We computed the band gaps of 10 crystals of space group R3m at the LDA level in FLEUR MaX-R8.1, and the table gathers the values. The crystal structures had been relaxed with PBEsol before these calculations. The mean atomic mass is not produced by the calculations but is fixed by the formula.

| crystal | mean atomic mass (u) | band gap (eV) |
|---|---|---|
| AlHgSbSe | 107 | 0.000 |
| HfTi3C3N | 47 | 0.000 |
| HfTiSiC | 67 | 0.000 |
| AlCu2Ag2 | 74 | 0.000 |
| SiPbAs2 | 96 | 0.000 |
| CdZnS2 | 60 | 1.137 |
| ScInN2 | 47 | 1.299 |
| GeSiC2 | 31 | 1.397 |
| ZnAlInO4 | 39 | 1.852 |
| MgGaInO4 | 39 | 2.039 |

Crystals with a higher mean atomic mass mostly show a smaller band gap, although not every pair need follow this. Compare CdZnS2 and HfTi3C3N. CdZnS2 has the higher mean atomic mass, 60 u against 47 u, yet the band gap of CdZnS2, at 1.137 eV, is larger than the 0.000 eV of HfTi3C3N. The mean band gap is 1.730 eV among the 3 entries that contain indium and 0.362 eV among those that do not.